You'll find 8 crystals of space group P4mm listed below together with their elastic constant C13, minimum optical phonon frequency and Young's modulus, each calculated with PET-OMat-S using UPET.

| crystal | C13 (GPa) | min. optical phonon at Γ (cm⁻¹) | Young's modulus (GPa) |
|---|---|---|---|
| BaTiAl4Au4 | 67.0 | 28.3 | 20 |
| Rb2Mg2BiSb | 10.6 | 55.2 | 30 |
| Au5Pt3 | 159.2 | 23.5 | 71 |
| AlGaNiPd | 130.0 | 96.0 | 122 |
| Nb2CuRu | 158.4 | 134.5 | 150 |
| CoNiPdPt | 130.4 | 92.4 | 215 |
| Al3CoPtRu | 123.9 | 93.4 | 225 |
| TiTaCo3Ru3 | 193.3 | 114.4 | 245 |

The table suggests that the Young's modulus tends to be higher in crystals whose minimum optical phonon frequency is higher, at least as a rule. AlGaNiPd has a higher minimum optical phonon frequency than CoNiPdPt (96.0 cm⁻¹ against 92.4 cm⁻¹), but its Young's modulus, 122 GPa, is lower than that of CoNiPdPt, 215 GPa. If you take the 3 crystals that contain ruthenium, their mean minimum optical phonon frequency comes to 114.1 cm⁻¹, against 59.1 cm⁻¹ for the remainder.